## Crystals that contain selenium: density and volume per atom

For 8 crystals that contain selenium, density and volume per atom were computed. The method was PBEsol, and the program was GPAW. The table shows the results.

| crystal | structure | density (g/cm³) | volume per atom (Å³) |
|---|---|---|---|
| Na3PSe4 | I-43m | 3.64 | 23.711 |
| Cd6SeS5 | P3m1 | 5.03 | 25.147 |
| BePbSeS | Pmm2 | 5.71 | 23.780 |
| MgCd3Te2Se2 | Pm | 5.26 | 30.594 |
| GaAg2BTe3Se | P1 | 6.25 | 25.169 |
| LaLuSc2Se6 | P3m1 | 5.91 | 24.638 |
| ZrHfSe4 | Pc | 7.27 | 22.280 |
| AgSbSe2 | P3m1 | 5.58 | 28.848 |

Sorting by density gives no clear order in the volume per atom. Density is the mean atomic mass divided by the volume per atom. With mass in u and volume in Å³, multiply by 1.6605 to get g/cm³.

Whether all these crystals can be made is not shown by this kind of calculation. Some are known only on paper.